Degree of spin polarisation near the Fermi level, density of states near the Fermi level and maximum atomic spin moment of crystals that contain cobalt

The following table contains degree of spin polarisation near the Fermi level, density of states near the Fermi level and maximum atomic spin moment for 12 crystals that contain cobalt. The values were calculated with SIESTA at the PBE level. The geometries used here had been relaxed with PBEsol.

| crystal | degree of spin polarisation (%) | DOS within 0.2 eV of the Fermi level (states/eV per atom) | max. spin moment of an atom (μB) |
|---|---|---|---|
| Fe2CoRh (Heusler) | 71 | 0.846 | 2.96 |
| FeCoNiPd (Pmmm) | 60 | 0.734 | 2.94 |
| MnCo2Ge (Heusler) | 97 | 0.313 | 2.93 |
| CoPt (WC type) | 64 | 0.961 | 1.89 |
| CoNiCu (I4mm) | 63 | 0.844 | 1.66 |
| Co5Ru3 (P3m1) | 14 | 0.998 | 1.62 |
| Co2NiCu3 (P-3m1) | 71 | 0.996 | 1.51 |
| Co4NiRu5 (P4/mmm) | 36 | 1.564 | 1.33 |
| ZrVCo4Si4 (C2/m) | 11 | 0.586 | 0.98 |
| Al2CoNi (P2/m) | 36 | 0.697 | 0.67 |
| CoNiB (Ima2) | 39 | 1.025 | 0.46 |
| Al3Co2Rh (P4/mmm) | 23 | 0.397 | 0.14 |

Among the crystals listed, Fe2CoRh has the largest maximum atomic spin moment, at 2.96 μB, and Al3Co2Rh the smallest, at 0.14 μB. Crystals with a larger maximum atomic spin moment tend to have a higher degree of spin polarisation near the Fermi level as well.

This tendency is not followed by Co5Ru3 and CoNiB. Although Co5Ru3 has the larger maximum atomic spin moment (1.62 μB against 0.46 μB), its degree of spin polarisation near the Fermi level is lower (14 % against 39 %). A close match in the maximum atomic spin moment is found between FeCoNiPd and MnCo2Ge (2.94 μB and 2.93 μB). Their degrees of spin polarisation near the Fermi level, 60 % and 97 %, are clearly apart.